## Calculated maximum atomic spin moment and gap between filled and empty levels for point defects in crystals that contain silicon

We calculated the maximum atomic spin moment and gap between filled and empty levels of 12 point defects in crystals that contain silicon with PBEsol. The calculations were run in VASP 6.6.1, and the results are collected in the table below.

\begin{tabular}{lrrrr}
\hline
crystal & crystal structure & defect & max. spin moment of an atom (μB) & gap between filled and empty levels (eV) \\
\hline
Mg2SiO4 & P-3m1 & 12.5\% N & 0.51 & 0.37 \\
Mg4Si2GeSnN8 & P1 & Mg-on-Si antisite (site 2 of 2), cell of 32 atoms & 0.24 & 0.00 \\
Si3Ge3N8 & C2 & Ga-doped, cell of 28 atoms & 0.07 & 0.00 \\
CaSiO3 & P-1 & In-doped, cell of 30 atoms & 0.13 & 0.00 \\
SiGeN2O & P2\_1 & 25\% B & 0.22 & 0.00 \\
SiGe3O8 & C2 & 6.25\% Cl & 0.33 & 0.52 \\
Sc2Si2O7 & C2/m & 16.7\% Mg & 0.21 & 0.04 \\
MgZnSi2O6 & R3 & 25\% V & 0.97 & 0.04 \\
ZnSiN2 & R3m & Zn-on-N antisite (next to 3 Si and 1 Zn), cell of 28 atoms & 0.08 & 0.00 \\
Y2Si2O7 & P2\_1/m & Fe-doped, cell of 44 atoms & 2.94 & 0.78 \\
TiSiC2 & P3m1 & N-doped, −1.5\% biaxial strain in the (0001) plane, cell of 32 atoms & 0.12 & 0.00 \\
SiSnSe2S2 & C2 & 10\% Cl & 0.24 & 0.15 \\
\hline
\end{tabular}

The gap between filled and empty levels and the maximum atomic spin moment tend to go together here. Where the gap between filled and empty levels is larger, the maximum atomic spin moment is mostly larger as well. One exception is Sc2Si2O7 with 16.7% Mg. Its gap between filled and empty levels is larger than that of the Mg-on-Si antisite in Mg4Si2GeSnN8 (0.04 eV against 0.00 eV), yet its maximum atomic spin moment is smaller (0.21 μB against 0.24 μB). The largest maximum atomic spin moment in the table belongs to Fe-doped Y2Si2O7 (2.94 μB). The smallest maximum atomic spin moment belongs to Ga-doped Si3Ge3N8 (0.07 μB).